**Calculated values of electron affinity, ionisation energy and band gap for films with (010) faces**

The table below lists the electron affinity, ionisation energy and band gap of 15 films with (010) faces, as they were calculated with HSE06@PBE in GPAW. The crystal structures had been relaxed beforehand with PBEsol.

```
crystal,crystal structure,film,electron affinity (eV),ionisation energy (eV),band gap (eV)
SrF2(010),Pnma,3.8 Å,1.28,10.17,8.89
YTlBr4(010),Cmmm,10.5 Å,2.91,7.26,4.35
ZnGeN2(010),P2_1/c,12.7 Å,3.91,6.83,2.91
ZrHfO4(010),P2_1/m,5.2 Å,1.90,6.57,4.67
Li4TaAlO6(010),Amm2,15.5 Å,1.21,6.37,5.17
AlBN2(010),Pmc2_1,5.0 Å,2.91,6.06,3.14
Ga2AsP(010),Cm,5.9 Å,4.30,5.87,1.57
AlIn2P3(010),Cc,6.1 Å,4.63,5.81,1.18
PdPtSe4(010),P2_1/c,5.9 Å,4.16,5.80,1.64
Mg2Be4P3N(010),Cm,3.5 Å,2.63,5.80,3.17
AlInAsP(010),Cc,12.2 Å,3.84,5.68,1.84
AlGa3As2P2(010),Cm,9.8 Å,4.14,5.62,1.48
AlGaAsP(010),Pmc2_1,13.6 Å,3.85,5.55,1.70
SiGe(010),Imm2,"3.9 Å, H-capped",2.60,5.35,2.75
Ge4Te2SeS(010),Cm,4.0 Å,3.71,4.81,1.10
```

The band gap and the ionisation energy went largely together: a larger band gap usually came with a higher ionisation energy. An exception was found in SiGe(010) and AlIn2P3(010). Although the band gap was larger for SiGe(010) (2.75 eV) than for AlIn2P3(010) (1.18 eV), the ionisation energy of SiGe(010) was lower: 5.35 eV against 5.81 eV. The highest ionisation energy in the table was that of SrF2(010), 10.17 eV, and the lowest was that of Ge4Te2SeS(010), 4.81 eV.